Here we have 16 crystals of space group I-42m, and for each one the table lists the volume per atom, effective electron mass and band gap, all calculated with PBEsol in VASP.

| crystal | volume per atom (Å³) | electron mass (mₑ) | band gap (eV) |
|---|---|---|---|
| Al2SnPbO6 | 10.54 | 0.644 | 0.3 |
| GaCd2AgTe4 | 32.02 | 0.046 | 0.4 |
| CaCu2GeTe4 | 29.58 | 0.454 | 0.5 |
| TiAg4Se4 | 23.84 | 0.581 | 1.0 |
| KAg2PS4 | 21.88 | 0.229 | 1.2 |
| BaLi2GeSe4 | 24.93 | 0.369 | 1.2 |
| MgZn3Te4 | 29.26 | 0.106 | 1.4 |
| Mg2InAgS4 | 23.14 | 0.199 | 1.6 |
| Ba6SiSnO10 | 17.49 | 0.536 | 1.8 |
| ScZr2AgO6 | 12.42 | 0.420 | 1.8 |
| Li2CdSnS4 | 22.23 | 0.238 | 1.9 |
| ScHf2AgO6 | 12.15 | 0.425 | 1.9 |
| KLaTi2O6 | 11.73 | 1.030 | 1.9 |
| MgAl2Se4 | 24.73 | 0.182 | 2.0 |
| LiMg2GaS4 | 21.23 | 0.294 | 3.2 |
| Li3NbO4 | 11.31 | 2.473 | 5.3 |

Nothing in the table has a volume per atom above that of GaCd2AgTe4, 32.02 Å³, or below that of Al2SnPbO6, 10.54 Å³. As a rough rule in this table, a larger volume per atom goes along with a smaller effective electron mass, with some exceptions. Not every pair fits. With 29.58 Å³, CaCu2GeTe4 has a larger volume per atom than KAg2PS4 (21.88 Å³), and still its effective electron mass of 0.454 mₑ is larger than that of KAg2PS4, 0.229 mₑ. On average, the 6 crystals that contain oxygen come to a volume per atom of 12.61 Å³, while the remaining crystals average 25.28 Å³.

These are calculations, so they do not show whether every crystal here can be made. A few exist only on paper.